Computed mean nearest-neighbour distance, formation energy and density for crystals of four elements

We ran PBEsol in VASP on 10 crystals of four elements. What came out is the mean nearest-neighbour distance, formation energy and density you see in the table.

| crystal | mean nearest-neighbour distance (Å) | formation energy (eV/atom) | density (g/cm³) |
|---|---|---|---|
| ZnAl6SiN8 (Pm) | 1.8482 | -1.3346 | 3.65 |
| Sn6Te2Se3S (Pm) | 2.9289 | -0.3874 | 6.25 |
| BaSrMo2O8 (I-4) | 1.9205 | -2.6325 | 4.90 |
| TaPb2BiO6 (Pmna) | 2.1515 | -1.7093 | 9.94 |
| Y3Al3NiPd2 (P-6) | 2.7113 | -0.7810 | 6.07 |
| AlGaInN3 (Cmc2_1) | 1.9357 | -0.6874 | 5.71 |
| MgZnNF (P3m1) | 1.9392 | -1.0702 | 3.76 |
| Na2LaBiSb (P4/nmm) | 3.0096 | -0.4336 | 5.80 |
| MnCo2NiPd12 (I4/mmm) | 2.6631 | -0.0127 | 11.32 |
| VSbSe2O2 (Cmmm) | 2.1260 | -0.9907 | 5.89 |

Now compare the density with the mean nearest-neighbour distance. A higher density mostly comes with a larger mean nearest-neighbour distance. Here's an exception. The density of TaPb2BiO6, 9.94 g/cm³, is higher than the 5.80 g/cm³ of Na2LaBiSb. Even so, the mean nearest-neighbour distance of TaPb2BiO6 is smaller: 2.1515 Å, where Na2LaBiSb has 3.0096 Å. The density runs from 3.65 g/cm³ for ZnAl6SiN8 up to 11.32 g/cm³ for MnCo2NiPd12.